# Fermi velocity and density of states near the Fermi level in crystals of the NiAs type

Calculations with LDA in FLEUR gave the Fermi velocity and density of states near the Fermi level of 14 crystals of the NiAs type. The table shows the results. A separate relaxation with PBEsol gave the crystal structures used here. The mean atomic mass is not a calculated result. It follows from the formula.

```
crystal  mean Fermi velocity (×10⁵ m/s)  mean atomic mass (u)  DOS within 0.2 eV of the Fermi level (states/eV per atom)
AuSn                             11.531                157.84                                                      0.324
PtSn                              9.556                156.90                                                      0.371
LaI                               3.775                132.91                                                      0.582
AgRu                              3.125                104.47                                                      1.457
PtB                               5.526                102.95                                                      0.477
LiAu                              8.241                101.95                                                      0.248
GeTe                              6.468                100.11                                                      0.157
CoTe                              3.902                 93.27                                                      0.817
NbAs                              2.583                 83.91                                                      0.489
CoSe                              3.602                 68.95                                                      0.938
NbN                               4.735                 53.46                                                      0.203
AlAs                              6.410                 50.95                                                      0.214
CoSi                              5.485                 43.51                                                      0.487
NiB                               3.910                 34.75                                                      0.550
```

The Fermi velocity and the density of states near the Fermi level tend to move in opposite directions. A higher Fermi velocity usually goes with a lower density of states near the Fermi level. PtSn and NbN go against this trend. PtSn has the higher Fermi velocity of the two, 9.556 ×10⁵ m/s against 4.735 ×10⁵ m/s. Yet its density of states near the Fermi level is higher: 0.371 states/eV per atom against 0.203 states/eV per atom.

AuSn and GeTe are another exception. AuSn has the higher Fermi velocity, with 11.531 ×10⁵ m/s against 6.468 ×10⁵ m/s. Yet its density of states near the Fermi level is higher than that of GeTe, with 0.324 states/eV per atom against 0.157 states/eV per atom. The density of states near the Fermi level ranges from 0.157 states/eV per atom for GeTe to 1.457 states/eV per atom for AgRu.